Crystals of space group I4/mmm that contain cobalt: Poisson's ratio, Young's modulus and minimum optical phonon frequency

For 11 crystals of space group I4/mmm that contain cobalt, we calculated the Poisson's ratio, Young's modulus and minimum optical phonon frequency with MACE-MPA-0, using MACE 0.3.16. The results are collected in the table below.

```
crystal      Poisson's ratio  Young's modulus (GPa)  min. optical phonon at Γ (cm⁻¹)
Fe2Co6NiSi3           0.3593                  196.8                               99
V7Co                  0.3783                  149.7                              141
Al2CoRu               0.2491                  295.4                              157
Co3Ag                 0.3493                  150.0                              102
Fe2CoNi               0.3378                  146.0                              143
Al2CoNi2              0.3006                  197.3                              149
Fe3Co2                0.2865                  272.8                              161
Co2NiCu               0.2887                  241.3                              169
Co4Rh                 0.2889                  267.3                              113
Al2Co                 0.3270                  161.5                              212
Co3Pd2                0.2899                  218.2                               91
```

Al2CoRu has the highest Young's modulus in the table, 295.4 GPa, and Fe2CoNi the lowest, 146.0 GPa. In most cases, the crystal with the higher Young's modulus has the lower Poisson's ratio. Against the tendency, the Poisson's ratio of Fe2Co6NiSi3 is higher than that of Fe2CoNi (0.3593 against 0.3378), even though Fe2Co6NiSi3 has the higher Young's modulus (196.8 GPa against 146.0 GPa).